For this exercise I calculated the effective hole mass, band gap and effective electron mass of 12 crystals of four elements with vdW-DF2, running SIESTA, and collected the results in the table below. Before these calculations, I relaxed the crystal structures with a different method, PBE. Unlike the other columns, the mean atomic mass needs no calculation beyond the formula.

```
crystal              hole mass (mₑ)  band gap (eV)  electron mass (mₑ)  mean atomic mass (u)
AlGaIn2P4 (R3m)                0.19            0.8                0.10                  56.3
Cs2Au2Br3Cl3 (Fmm2)            0.31            0.8                0.32                 100.6
Be3CdHgSe5 (Imm2)              0.33            1.4                0.15                  73.5
YGa2InN4 (Cm)                  0.60            0.5                0.10                  49.9
YAl2InN4 (Cm)                  0.71            1.9                0.22                  39.2
Ba2SrTi3O9 (P-3m1)             1.20            1.7                0.62                  43.3
LaSc2BiO6 (P-3m1)              1.62            1.6                0.54                  53.4
LaLu2BiO6 (P-3m1)              1.66            1.3                0.53                  79.4
LaGa2BiO6 (P-3m1)              2.39            2.2                0.58                  58.3
LuYSi2O7 (C2)                  2.72            4.7                0.51                  39.3
GaIn2BiO6 (R3)                 2.84            2.0                1.13                  60.4
LuYTa2O8 (P2)                  2.89            4.1                2.13                  62.8
```

Of all entries, LuYSi2O7 has the largest band gap, at 4.7 eV, and YGa2InN4 the smallest, at 0.5 eV. Crystals with a larger band gap mostly have a larger effective hole mass as well. Among the exceptions I count YAl2InN4 and LaLu2BiO6. Here the crystal with the larger band gap, YAl2InN4 (1.9 eV against 1.3 eV), has the smaller effective hole mass (0.71 mₑ against 1.66 mₑ). Averaged over the 3 crystals that contain lutetium, the band gap is 3.4 eV, against 1.4 eV for the rest.